**Table of maximum atomic spin moment and density of states near the Fermi level for crystals that contain cobalt**

Calculations with LDA in FLEUR MaX-R8.1 provided the maximum atomic spin moment and density of states near the Fermi level of the 7 crystals that contain cobalt in the table. Structural relaxation was carried out beforehand with PBEsol. The mean atomic mass is not a calculated result but follows directly from the chemical formula.

| crystal | structure | mean atomic mass (u) | max. spin moment of an atom (μB) | DOS within 0.2 eV of the Fermi level (states/eV per atom) |
|---|---|---|---|---|
| Co2Ni | CdI2 type | 58.85 | 1.57 | 0.991 |
| CoNi2Cu | P2/m | 59.97 | 1.57 | 1.356 |
| Co2Pd | CdI2 type | 74.76 | 1.74 | 0.878 |
| AlCoPt | half-Heusler | 93.67 | 1.56 | 1.331 |
| Co3Cu3Pt2 | P4mm | 94.70 | 1.64 | 0.913 |
| HfMnCo | Imma | 97.45 | 0.37 | 1.339 |
| Co3Au3Sn2 | P-6m2 | 125.64 | 0.80 | 1.154 |

Among the listed crystals, the maximum atomic spin moment is largest for Co2Pd (1.74 μB) and smallest for HfMnCo (0.37 μB). In general, the density of states near the Fermi level is lower where the maximum atomic spin moment is larger. An exception is CoNi2Cu: its maximum atomic spin moment is larger than that of Co3Au3Sn2 (1.57 μB against 0.80 μB), yet its density of states near the Fermi level is higher (1.356 states/eV per atom against 1.154 states/eV per atom).